Table entries give the density of states near the Fermi level and net spin moment per atom for 10 films that contain iron. These values come from r2SCAN calculations carried out in VASP. The structures were not relaxed at the level used here. They were relaxed beforehand with PBEsol.

| crystal | crystal structure | film | DOS within 0.2 eV of the Fermi level (states/eV per atom) | net moment per atom (μB) |
|---|---|---|---|---|
| LaFeGe3(100) | I4mm | 8.6 Å | 0.419 | 0.31 |
| CsFe2As2(101) | I4/mmm | 7.2 Å | 0.577 | 0.75 |
| Fe3NiP2(100) | Pmn2_1 | 5.3 Å | 0.629 | 1.15 |
| FeNi3(111) | Cu3Au type | 8.1 Å | 0.577 | 1.28 |
| FePt2Ru(110) | – | 8 Å, Ru at the surface | 0.725 | 1.42 |
| Fe2Si(11-20) | P-3m1 | 3.9 Å | 0.741 | 1.63 |
| FeNi(11-20) | WC type | 7.4 Å | 0.765 | 1.81 |
| GaFe3(110) | Fm-3m | 8.0 Å | 0.715 | 1.93 |
| Fe3Co2(010) | Fmmm | 7.9 Å | 0.659 | 2.38 |
| Fe4Ni(110) | I4/m | 4.4 Å | 1.027 | 2.60 |

A larger net spin moment per atom usually goes together with a higher density of states near the Fermi level in this table. The tendency does not hold for Fe3Co2(010) and Fe2Si(11-20): Fe3Co2(010) has the larger net spin moment per atom, 2.38 μB against 1.63 μB, but a lower density of states near the Fermi level, 0.659 states/eV per atom against 0.741 states/eV per atom. The density of states near the Fermi level ranges from 0.419 states/eV per atom for LaFeGe3(100) to 1.027 states/eV per atom for Fe4Ni(110).